# Values of volume per atom and density for crystals that contain sulfur

The following table covers 7 crystals that contain sulfur. It shows their calculated volume per atom and density, obtained with PBE in the unnamed plane-wave code. Unlike the other columns, the mean atomic mass was not computed. It is simply read off from the formula.

```
crystal   structure  volume per atom (Å³)  density (g/cm³)  mean atomic mass (u)
Be2S         I4/mcm                 11.19             2.48                 16.69
ScSbS3         P6mm                 29.30             2.98                 52.58
TiS2          Fd-3m                 19.79             3.13                 37.33
GeP2S4       P4/mmm                 17.87             3.49                 37.55
ScBiTe3S       P4mm                 47.41             3.90                111.47
Cd2S           Cmmm                 27.51             5.17                 85.63
WS2           I-4m2                 16.77             8.18                 82.65
```

The highest density in this set belongs to WS2, and the lowest density belongs to Be2S. Their values are 8.18 g/cm³ and 2.48 g/cm³. The density and the mean atomic mass tend to move together. A crystal with a higher density usually has a higher mean atomic mass as well. Not every pair fits. Compare WS2 (density 8.18 g/cm³, mean atomic mass 82.65 u) with ScBiTe3S (density 3.90 g/cm³, mean atomic mass 111.47 u). The density is higher for WS2, and yet the mean atomic mass is lower. At first sight it is odd that ScBiTe3S is less dense than WS2, since its atoms are heavier. The volume per atom explains it. It is 47.41 Å³ for ScBiTe3S and 16.77 Å³ for WS2. Because density is mass over volume, this difference outweighs the larger mass. As a rule, PBE overestimates volumes slightly. The densities it gives are then slightly too low.